# Volume per atom and basal-plane product of resistivity and mean free path of crystals of three elements

The table below lists the volume per atom and basal-plane product of resistivity and mean free path of 10 crystals of three elements. All values were calculated with r2SCAN in the unnamed plane-wave code.

| crystal | volume per atom (Å³) | basal-plane product of resistivity and mean free path (×10⁻¹⁶ Ω m²) |
|---|---|---|
| LaGa3Pt (I4mm) | 20.1 | 13.757 |
| InAg2Ge (P4/mmm) | 19.2 | 8.761 |
| LaIrSi3 (I4mm) | 18.1 | 19.832 |
| CaPd2Si2 (I4/mmm) | 17.4 | 10.515 |
| Mg2InN (R-3m) | 16.9 | 14.218 |
| Al2CuAg (P3m1) | 15.1 | 11.370 |
| TiCuW (P4/nmm) | 14.6 | 9.999 |
| WSiC2 (P3m1) | 11.5 | 16.676 |
| Ta2WN3 (P-6) | 11.2 | 12.413 |
| HfV2C3 (P-3m1) | 10.1 | 14.004 |

- The basal-plane product of resistivity and mean free path ranges from 8.761 ×10⁻¹⁶ Ω m² for InAg2Ge to 19.832 ×10⁻¹⁶ Ω m² for LaIrSi3.
- The basal-plane product of resistivity and mean free path and the volume per atom appear to vary independently of each other within this set.
- The 3 crystals that contain silicon have a mean basal-plane product of resistivity and mean free path of 15.674 ×10⁻¹⁶ Ω m². For the others, the mean is 12.075 ×10⁻¹⁶ Ω m².